### Density of states near the Fermi level, mean nearest-neighbour distance and surface energy of films with (111) faces

The table lists the density of states near the Fermi level, mean nearest-neighbour distance and surface energy of 14 films with (111) faces, calculated with PBEsol in the unnamed code.

| crystal | crystal structure | film | DOS within 0.2 eV of the Fermi level (states/eV per atom) | mean nearest-neighbour distance (Å) | surface energy (J/m²) |
|---|---|---|---|---|---|
| NbCd3(111) | Cu3Au type | 4.9 Å | 1.075 | 2.801 | 1.3 |
| GdPt3(111) | Cu3Au type | 11.8 Å | 0.885 | 2.843 | 1.8 |
| Mo(111) | bcc | 8.1 Å | 0.718 | 2.557 | 3.4 |
| Mg2Sc6O(111) | Fm-3m | 10.4 Å | 1.137 | 2.406 | 1.3 |
| W(111) | bcc | 3.6 Å | 1.682 | 2.487 | 3.9 |
| Ga2Au(111) | antifluorite | 7.0 Å | 0.406 | 2.608 | 0.8 |
| V(111) | bcc | 12.0 Å | 1.624 | 2.418 | 3.0 |
| AuSn2(111) | fluorite | 11.6 Å | 0.419 | 2.860 | 0.5 |
| TiPt3(111) | Cu3Au type | 9.0 Å | 0.502 | 2.625 | 2.0 |
| AlFe3(111) | Cu3Au type | 6.2 Å | 1.188 | 2.474 | 2.4 |
| TaCo3(111) | Cu3Au type | 10.4 Å | 1.386 | 2.489 | 3.1 |
| Sc6In2O(111) | Fm-3m | 10.3 Å | 1.292 | 2.401 | 1.4 |
| Ag(111) | fcc | 16.4 Å | 0.283 | 2.862 | 1.0 |
| IrSn2(111) | fluorite | 7.3 Å | 0.529 | 2.720 | 0.8 |

- The largest mean nearest-neighbour distance belongs to Ag(111), the smallest to Sc6In2O(111).
- Density of states near the Fermi level and mean nearest-neighbour distance mostly move in opposite directions here.
- GdPt3(111) runs against this: its density of states near the Fermi level is higher than that of Ga2Au(111) (0.885 states/eV per atom against 0.406 states/eV per atom), but its mean nearest-neighbour distance is larger (2.843 Å against 2.608 Å).